I ran PET-MAD-S 1.6 calculations in UPET 0.3.1 for 12 point defects in crystals that contain silicon, and the table gives the resulting distance to the site's neighbours and change in volume per atom.

| crystal | crystal structure | defect | mean distance to neighbours (Å) | change in volume (%) |
|---|---|---|---|---|
| Pt8Si5Ge3 | Cm | 20% As | 2.6918 | 1.609 |
| Si3Ge5 | P-43m | Bi-doped, cell of 32 atoms | 2.6868 | 2.343 |
| Pd2Si | P-62m | 11.1% Bi | 2.6830 | 4.715 |
| Si4GeSn3 | P-43m | 16.7% Sb | 2.6409 | 0.422 |
| PdPtSi2 | Pmn2_1 | Zn-doped, cell of 32 atoms | 2.6386 | -0.015 |
| TaSiAs | P4/nmm | Ge-doped, +1% biaxial strain in the (001) plane, cell of 24 atoms | 2.6024 | 0.281 |
| ZrTi3Si8 | Amm2 | 12.5% Ge | 2.5473 | 1.551 |
| Zn2Si2As3P | C2 | Ga-doped, cell of 48 atoms | 2.4086 | 0.433 |
| CoPdSi4 | P4/mmm | 25% Cu | 2.4004 | 2.224 |
| Si7Ge | R3m | P-doped, cell of 32 atoms | 2.3509 | -0.977 |
| Si2Ge3Sn | P3m1 | 12.5% B | 2.1818 | -3.551 |
| TiSiC2 | P3m1 | Al-doped, cell of 36 atoms | 1.9776 | -0.564 |

The largest change in volume per atom in the table belongs to Pd2Si with 11.1% Bi (4.715 %), and the smallest to Si2Ge3Sn with 12.5% B (-3.551 %). The change in volume per atom and the distance to the site's neighbours broadly rise together. Crystals with a larger change in volume per atom mostly also have a larger distance to the site's neighbours. Compare CoPdSi4 with 25% Cu with Si4GeSn3 with 16.7% Sb. The change in volume per atom is 2.224 % for CoPdSi4 with 25% Cu and 0.422 % for Si4GeSn3 with 16.7% Sb, so it is larger for CoPdSi4 with 25% Cu, yet the distance to the site's neighbours of CoPdSi4 with 25% Cu, 2.4004 Å, is smaller than the 2.6409 Å of Si4GeSn3 with 16.7% Sb. Averaged over the 3 crystals that contain palladium, the change in volume per atom is 2.308 %. For the rest of the table the mean is 0.172 %.